**Minimum optical phonon frequency and elastic constant C13 for a set of crystals that contain arsenic**

Each of the 14 crystals that contain arsenic below was calculated with PBE+D3 in CP2K, and the table gives the resulting minimum optical phonon frequency and elastic constant C13.

| crystal | min. optical phonon at Γ (cm⁻¹) | C13 (GPa) |
|---|---|---|
| Ag2PbAsI (P3m1) | 19.99 | 26 |
| AlIn3SbAs3 (P3m1) | 31.03 | 27 |
| Ga3In2As4P (R3m) | 37.71 | 31 |
| AlTlAsP (P3m1) | 46.33 | 30 |
| Al2SbAs (P3m1) | 56.77 | 27 |
| AlGa2As2P (I-4m2) | 57.14 | 50 |
| Al2SbAs (R3m) | 60.68 | 30 |
| Al3Sb2As (I-4m2) | 63.55 | 42 |
| Ba2Ag2AsP (P-6m2) | 64.09 | 24 |
| Ca4BiAs (I4mm) | 67.95 | 16 |
| Al3As2P (P3m1) | 68.11 | 37 |
| Ca4SbAs (I4mm) | 78.84 | 17 |
| AlBSbAs (R3m) | 78.91 | 32 |
| Al2AsP (R3m) | 89.94 | 38 |

Knowing the minimum optical phonon frequency of a crystal in this set says little about its elastic constant C13. The 9 crystals that contain aluminium have a mean elastic constant C13 of 35 GPa, the others one of 23 GPa.